## Computed minimum direct gaps for a set of crystals that contain silicon

For 20 crystals that contain silicon, the minimum direct gaps listed here were obtained from calculations with PBE+D3, carried out in GPAW 26.7.0. Before these calculations, the structures were relaxed with a different method, PBEsol. The mean atomic mass is not a result of the calculations. It follows directly from the chemical formula.

```
crystal	mean atomic mass (u)	minimum direct gap (eV)
SiGeSnSe6 (P2)	77.0	0.373
SiGeSnS6 (P2)	45.8	1.107
SiGe2SnO8 (C2/m)	35.0	1.884
SnSiO4 (Pmn2_1)	35.1	2.076
In2SiGeO7 (Cm)	40.2	2.584
SiGeSn2O8 (C2)	38.8	2.729
SiGeSn2O8 (P3)	38.8	2.804
Ga2SiGeO7 (Cm)	32.0	2.837
SnSiO4 (C2)	35.1	3.053
Si2SnO6 (C222)	30.1	3.345
Si3Ge3N8 (Pm)	29.6	3.441
ZnSiN2 (Pna2_1)	30.4	3.667
SiC (zinc blende)	20.0	4.542
Si2N2O (Cmc2_1)	20.0	5.068
SiO2 (P6_422)	20.0	5.838
SiO2 (Ima2)	20.0	5.934
SiO2 (P4_12_12)	20.0	6.003
SiO2 (P6_222)	20.0	6.027
SiO2 (P2_13)	20.0	6.103
SiO2 (P3_221)	20.0	6.141
```

Of the crystals in the table, SiO2 (P3_221) has the largest minimum direct gap, at 6.141 eV, and SiGeSnSe6 the smallest, at 0.373 eV. Crystals with a larger minimum direct gap tend, on the whole, to have a lower mean atomic mass.

Compare SiGeSn2O8 (P3) and SiGe2SnO8: the minimum direct gap is larger for SiGeSn2O8 (P3) (2.804 eV against 1.884 eV), whereas the mean atomic mass of SiGeSn2O8 (P3) is higher (38.8 u against 35.0 u). This does not follow the tendency. Averaged over the 8 crystals that contain tin, the minimum direct gap amounts to 2.171 eV. For the others, the average is 4.849 eV.